Using SevenNet and SevenNet-0+D3(BJ), we calculated the surface energy and mean nearest-neighbour distance of 12 films with (110) faces, and the table that follows lists them for each crystal.

| crystal | crystal structure | film | surface energy (J/m²) | mean nearest-neighbour distance (Å) |
|---|---|---|---|---|
| SrB6(110) | Pm-3m | 8.9 Å | 2.637 | 1.881 |
| CdSe(110) | zinc blende | 10.7 Å | 0.461 | 2.626 |
| CsF(110) | rock salt | 8.4 Å | 0.366 | 2.851 |
| TiO2(110) | P4_2/mnm | 6.5 Å | 0.662 | 1.859 |
| GaCuSe2(110) | I-42d | 7.9 Å | 0.585 | 2.377 |
| Ba3ZnN2O(110) | P4/mmm | 11.5 Å | 0.432 | 2.269 |
| YScN2(110) | P4/mmm | 11.7 Å | 1.391 | 2.276 |
| LiCl(110) | rock salt | 9.1 Å | 0.559 | 2.437 |
| Ca3BN3(110) | P4/mmm | 12.5 Å | 0.771 | 1.887 |
| Mg2As2O7(110) | C2/m | 5.1 Å | 0.816 | 1.767 |
| AlAs(110) | zinc blende | 8.1 Å | 0.840 | 2.430 |
| Cs2TiBr2Cl4(110) | Imm2 | 18.0 Å | 0.138 | 2.681 |

On the whole, the mean nearest-neighbour distance falls as the surface energy rises: where the surface energy is higher, the mean nearest-neighbour distance is usually smaller. You can see an exception in YScN2(110) and TiO2(110): YScN2(110) has the higher surface energy of the two, 1.391 J/m² compared with 0.662 J/m², and still its mean nearest-neighbour distance (2.276 Å) is larger than that of TiO2(110) (1.859 Å). Of all the crystals here, CsF(110) has the largest mean nearest-neighbour distance (2.851 Å), while Mg2As2O7(110) has the smallest (1.767 Å).